We calculated the effective electron mass, band gap and effective hole mass of 10 crystals of three elements with PBE in FLEUR. The table reports the results. A separate relaxation with PBEsol supplied the crystal structures. The column of mean atomic masses is taken from the formulas rather than computed.

```
crystal   structure  electron mass (mₑ)  band gap (eV)  mean atomic mass (u)  hole mass (mₑ)
ScAlN2        P-4m2               0.636          2.171                    25           1.886
ScInN2        P-4m2               0.274          1.306                    47           1.130
SrCaO2        P-6m2               0.755          3.126                    40           0.812
Sc2InN3       P-3m1               0.524          1.040                    41           0.414
Sc2GaN3      I4/mmm               0.251          0.418                    34           0.328
MgZnSe2         R3m               0.134          1.687                    62           0.316
Mg3SbP         P3m1               0.248          0.654                    45           0.258
ZnCdSe2        P3m1               0.081          0.778                    84           0.224
AlIn2N3       I-4m2               0.091          0.554                    50           0.204
Si7Ge8Sn      P-4m2               0.304          0.306                    56           0.139
```

Of all crystals in the table, SrCaO2 has the largest effective electron mass, at 0.755 mₑ. The smallest effective electron mass belongs to ZnCdSe2, at 0.081 mₑ. Where the mean atomic mass is higher, the effective electron mass is usually smaller. Si7Ge8Sn and Mg3SbP form an exception. The mean atomic mass of Si7Ge8Sn (56 u) is higher than that of Mg3SbP (45 u). Even so, the effective electron mass of Si7Ge8Sn (0.304 mₑ) is larger than that of Mg3SbP (0.248 mₑ). PBE usually gives band gaps that are smaller than measured.